The maximum atomic spin moments shown for these 10 crystals of space group P3m1 come from r2SCAN calculations run in VASP. Before these calculations, the structures had been relaxed with PBE+D3(BJ). The mean atomic mass is not a calculated result but follows from the formula.

| crystal | mean atomic mass (u) | max. spin moment of an atom (μB) |
|---|---|---|
| VWSe2S2 | 76.1 | 1.0 |
| VSn2Se3S3 | 69.1 | 1.5 |
| TiWTeS3 | 75.9 | 0.5 |
| ReMo3Se2S6 | 68.7 | 0.8 |
| PtReMo2S8 | 69.1 | 0.6 |
| Re2TeSe3 | 122.8 | 0.9 |
| Ti2VSe2S4 | 48.1 | 1.2 |
| TiReMo2S8 | 56.9 | 0.6 |
| VWTe2SeS | 100.2 | 1.1 |
| ReWMo2S8 | 68.2 | 0.7 |

At 1.5 μB, the maximum atomic spin moment of VSn2Se3S3 is the largest in the table. That of TiWTeS3, at 0.5 μB, is the smallest. The maximum atomic spin moment does not follow the mean atomic mass in any clear way here. A near match in mean atomic mass (76.1 u for VWSe2S2, 75.9 u for TiWTeS3) comes with a clear gap in maximum atomic spin moment (1.0 μB against 0.5 μB). For the 4 crystals that contain vanadium, the mean maximum atomic spin moment comes to 1.2 μB. For the others it comes to 0.7 μB.